The table holds calculated lattice parameter a, band gap and density. It covers 8 crystals of space group Pm-3m. The calculations used HSE06 in VASP 6.6.1. Mean atomic mass comes from the chemical formula alone, not from the calculations.

| crystal | mean atomic mass (u) | a (Å) | band gap (eV) | density (g/cm³) |
|---|---|---|---|---|
| Mg3AsN | 32 | 4.20 | 2.32 | 3.63 |
| Ca3SiO | 33 | 4.71 | 0.48 | 2.62 |
| Mg4Se3O | 44 | 5.24 | 2.49 | 4.04 |
| CaCd3F8 | 44 | 5.44 | 5.65 | 5.45 |
| BaSr3O4 | 58 | 5.27 | 3.92 | 5.27 |
| Zn3SnO | 66 | 4.30 | 0.00 | 6.90 |
| ZrTa3C4 | 85 | 4.50 | 0.00 | 12.44 |
| Cs3TeF | 109 | 5.87 | 2.95 | 4.47 |

The density is highest for ZrTa3C4, 12.44 g/cm³, and lowest for Ca3SiO, 2.62 g/cm³. There is a positive tendency. Where the mean atomic mass is higher, the density is mostly higher too.

An exception: Cs3TeF has a higher mean atomic mass than CaCd3F8 (109 u against 44 u). Its density is lower all the same (4.47 g/cm³ against 5.45 g/cm³). Heavier atoms raise density. Larger volume per atom lowers it. In Cs3TeF the second effect wins: its volume per atom is 40.49 Å³, while that of CaCd3F8 is 13.45 Å³. So Cs3TeF is less dense.